The table gives maximum shift of a host atom and maximum gap near the Fermi level of 11 hydrogen interstitials. These are calculated values, obtained with LDA in CP2K 2026.2.

| crystal | crystal structure | defect | max. shift of a host atom (Å) | max. gap near the Fermi level (eV) |
|---|---|---|---|---|
| GeO2 | P4_2/mnm | H interstitial, cell of 25 atoms | 0.28 | 2.149 |
| TiO2 | P4_2/mnm | H interstitial, cell of 25 atoms | 0.29 | 2.136 |
| GaN | wurtzite | H interstitial, cell of 37 atoms | 0.44 | 1.863 |
| GeSnO4 | Cmmm | H interstitial, cell of 25 atoms | 0.30 | 1.473 |
| In2CdO4 | spinel | H interstitial, cell of 29 atoms | 0.41 | 0.770 |
| Mo4Se7S | Pm | H interstitial, cell of 25 atoms | 0.06 | 0.509 |
| MoSeS | P-6m2 | H interstitial, cell of 25 atoms | 0.06 | 0.479 |
| MoTeSe | P-6m2 | H interstitial, cell of 25 atoms | 0.03 | 0.421 |
| CuP2 | P2_1/c | H interstitial, cell of 25 atoms | 0.32 | 0.300 |
| SnSeS | I4_1md | H interstitial, cell of 25 atoms | 0.17 | 0.263 |
| SiGe9 | I-4 | H interstitial, cell of 41 atoms | 0.44 | 0.253 |

The maximum gap near the Fermi level of the H interstitial in GeO2 is the largest in the set (2.149 eV). The maximum gap near the Fermi level of the H interstitial in SiGe9 is the smallest (0.253 eV). Knowing the maximum gap near the Fermi level of a crystal in this table does not help predict its maximum shift of a host atom. The 4 crystals that contain oxygen have a mean maximum gap near the Fermi level of 1.632 eV. The others average 0.584 eV.